This table gathers calculated bulk modulus, formation energy and Debye temperature for 11 crystals of two elements. The calculations were done in UPET with PET-OMAD-S.

| crystal | bulk modulus (GPa) | formation energy (eV/atom) | elastic Debye temperature (K) |
|---|---|---|---|
| ZnSe (zinc blende) | 62 | -0.6732 | 269.5 |
| AlPd (CsCl type) | 154 | -0.8939 | 360.8 |
| RuSi (CsCl type) | 250 | -0.7248 | 520.1 |
| Al2Cu (I4/mmm) | 96 | -0.1064 | 279.9 |
| Ge7Sn (P-43m) | 59 | 0.0277 | 286.6 |
| Al3Cu4 (C2/m) | 119 | -0.1751 | 394.4 |
| SnC3 (P-4m2) | 200 | 1.3873 | 663.3 |
| Hf6C5 (C2/m) | 198 | -0.9742 | 462.7 |
| Ge9Sn (R3m) | 59 | 0.0254 | 288.4 |
| LuS (rock salt) | 117 | -1.7928 | 233.9 |
| LaCu5 (P6/mmm) | 99 | -0.0634 | 262.4 |

- On the whole, the bulk modulus goes up with the Debye temperature: where the Debye temperature is higher, the bulk modulus tends to be higher too.
- Not every pair fits. Ge9Sn has a Debye temperature of 288.4 K and LuS one of 233.9 K, so the Debye temperature of Ge9Sn is higher, but the bulk modulus of Ge9Sn is lower: 59 GPa, compared with 117 GPa for LuS.
- A similar exception appears for Ge7Sn and LaCu5. Here the Debye temperature of Ge7Sn is higher, 286.6 K against 262.4 K for LaCu5, but the bulk modulus of Ge7Sn is lower: 59 GPa compared with 99 GPa.